**Table of formation energy and volume per atom for crystals that contain nitrogen**

We calculate the formation energy and volume per atom of 20 crystals that contain nitrogen with PBEsol, using the unnamed code, and collect the results below. The mean atomic mass column reflects the formula of each crystal, not a computed value.

```
crystal     structure  formation energy (eV/atom)  volume per atom (Å³)  mean atomic mass (u)
Cd3BN3         P4/mmm                        0.17                  13.2                    56
ZrTiWN3          P3m1                       −1.28                  10.3                    61
TaNb5C3N3          Cm                       −0.92                  10.8                    60
V2CrWN2          P4mm                       −0.81                  10.2                    61
TiIn2Co5N2     I4/mmm                       −0.27                  11.5                    60
InN               R3m                        0.01                  15.5                    64
In3SbAsN         P3m1                        0.17                  25.4                    93
Ga2InBi3N6       P3m1                        0.30                  16.2                    80
SiGe2SnN4         I-4                        0.15                  13.7                    44
Sc4BN5           C2/m                       −1.28                  10.2                    26
Ga3AsN4          P3m1                       −0.13                  12.4                    43
CuAgN            Cmce                        0.63                  13.2                    62
Ga3AlN4            Cm                       −0.80                  11.1                    37
Ga6P5N             Cm                       −0.22                  18.5                    49
TaW5CN5          P3m1                       −0.09                  10.5                    99
YSc2Ga2N5       I-4m2                       −1.15                  13.7                    39
Ge3Sn3P5N3        P-6                        0.36                  19.6                    55
TiTaNbCN2          P1                       −0.99                  11.1                    60
ZrV2CN2          Imm2                       −1.08                   9.8                    39
InBiC3N6          R3c                        0.12                  15.8                    40
```

In3SbAsN tops the table in volume per atom with 25.4 Å³. ZrV2CN2 sits at the bottom with 9.8 Å³. The volume per atom and the formation energy mostly increase together across the table.

Compare YSc2Ga2N5 and TaW5CN5. The volume per atom of YSc2Ga2N5 is larger, 13.7 Å³ against 10.5 Å³, yet its formation energy of −1.15 eV/atom is lower than the −0.09 eV/atom of TaW5CN5. The pair of Ga6P5N and Cd3BN3 likewise runs against the trend. Although Ga6P5N has a larger volume per atom (18.5 Å³, against 13.2 Å³), its formation energy is lower, at −0.22 eV/atom compared with 0.17 eV/atom for Cd3BN3. ZrTiWN3 and TaW5CN5 agree closely in volume per atom at 10.3 Å³ and 10.5 Å³, but their formation energies of −1.28 eV/atom and −0.09 eV/atom are clearly apart. Averaged over the 5 crystals that contain indium, the volume per atom is 16.9 Å³. The other crystals average 12.6 Å³.